The values of densities of states near the Fermi level shown here for 9 crystals that contain gallium come from PBE+D3(BJ) calculations carried out in Quantum ESPRESSO 7.5. Before these calculations, all structures had been relaxed using PBEsol. The mean atomic mass is not a calculated result. It follows directly from the chemical formula.

```json
[
  {"crystal": "Al2GaAs2N (P3m1)", "DOS within 0.2 eV of the Fermi level (states/eV per atom)": 0.10, "mean atomic mass (u)": 47.9},
  {"crystal": "Ga3InAsN3 (P3m1)", "DOS within 0.2 eV of the Fermi level (states/eV per atom)": 0.12, "mean atomic mass (u)": 55.1},
  {"crystal": "Ga2InAsN2 (P3m1)", "DOS within 0.2 eV of the Fermi level (states/eV per atom)": 0.12, "mean atomic mass (u)": 59.5},
  {"crystal": "GaCuSeS (P3m1)", "DOS within 0.2 eV of the Fermi level (states/eV per atom)": 0.23, "mean atomic mass (u)": 61.1},
  {"crystal": "GaB3Sb2As2 (P3m1)", "DOS within 0.2 eV of the Fermi level (states/eV per atom)": 0.06, "mean atomic mass (u)": 61.9},
  {"crystal": "Al2GaSb2N (P3m1)", "DOS within 0.2 eV of the Fermi level (states/eV per atom)": 0.26, "mean atomic mass (u)": 63.5},
  {"crystal": "GaInSbN (P3m1)", "DOS within 0.2 eV of the Fermi level (states/eV per atom)": 0.21, "mean atomic mass (u)": 80.1},
  {"crystal": "Ga4Sb3N (P-4m2)", "DOS within 0.2 eV of the Fermi level (states/eV per atom)": 0.22, "mean atomic mass (u)": 82.3},
  {"crystal": "GaCuTe2 (P4/mmm)", "DOS within 0.2 eV of the Fermi level (states/eV per atom)": 0.45, "mean atomic mass (u)": 97.1}
]
```

On the whole, crystals with a higher density of states near the Fermi level also have a higher mean atomic mass, though the trend is not strict. One exception is Ga3InAsN3 against GaB3Sb2As2: Ga3InAsN3 has the higher density of states near the Fermi level (0.12 states/eV per atom against 0.06 states/eV per atom), yet its mean atomic mass is lower, at 55.1 u compared with 61.9 u. Another counter-example: although GaCuSeS has a higher density of states near the Fermi level than GaInSbN (0.23 states/eV per atom and 0.21 states/eV per atom respectively), its mean atomic mass is lower, at 61.1 u compared with 80.1 u.